Here we look at 10 point defects in crystals that contain titanium. Their gap between filled and empty levels and defect formation energy, as listed below, are results of calculations with PBEsol, performed in GPAW 26.7.0.

| crystal | crystal structure | defect | gap between filled and empty levels (eV) | defect formation energy (eV) |
|---|---|---|---|---|
| ZrTiPb2O6 | Pmm2 | Pb vacancy, cell of 29 atoms | 1.12 | 3.74 |
| TiSiC2 | R3m | C-on-Ti antisite, cell of 64 atoms | 0.84 | 3.79 |
| ZrTiO4 | Pmc2_1 | Ti vacancy, cell of 23 atoms | 0.61 | 15.87 |
| TiSi5C6 | P3m1 | Si vacancy (site 2 of 5), cell of 47 atoms | 0.40 | 6.93 |
| Mg2TiGeO6 | R3 | Mg vacancy (site 2 of 2), cell of 39 atoms | 0.10 | 8.97 |
| Ti3SnSe8 | – | Sn-on-Se antisite (next to 1 Sn and 2 Ti), sheet, cell of 36 atoms | 0.02 | 0.94 |
| Li5TiP3 | C2/c | Li-on-Ti antisite, cell of 36 atoms | 0.00 | 3.45 |
| BaSrTiO4 | I4mm | Ba vacancy, cell of 34 atoms | 0.00 | 8.18 |
| TiP2S6 | Fdd2 | Ti interstitial, cell of 37 atoms | 0.00 | -0.65 |
| TiC | zinc blende | Ti vacancy, cell of 53 atoms | 0.00 | 8.29 |

The gap between filled and empty levels does not follow the defect formation energy in any clear way here.

Each defect is neutral, and its energy is taken relative to the pure elements, with which atoms are exchanged.